**Table: effective hole mass, Debye temperature and band gap for crystals of space group R3m**

For 6 crystals of space group R3m I calculated the effective hole mass, Debye temperature and band gap with optB88-vdW, using SIESTA 5.4.2, and the following table sets out the results.

```
crystal   hole mass (mₑ)  elastic Debye temperature (K)  band gap (eV)
VCu3SeS3             0.7                          286.6          0.947
GaBN2                0.6                          793.2          3.014
ZnSe                 0.2                          261.2          1.323
ZnTe                 0.2                          214.8          1.232
GaBAsP               0.2                          496.8          0.890
InBSbP               0.1                          337.4          0.545
```

I find the highest Debye temperature for GaBN2, at 793.2 K, and the lowest for ZnTe, at 214.8 K. If there is a connection between effective hole mass and Debye temperature in these crystals, the table does not show it clearly.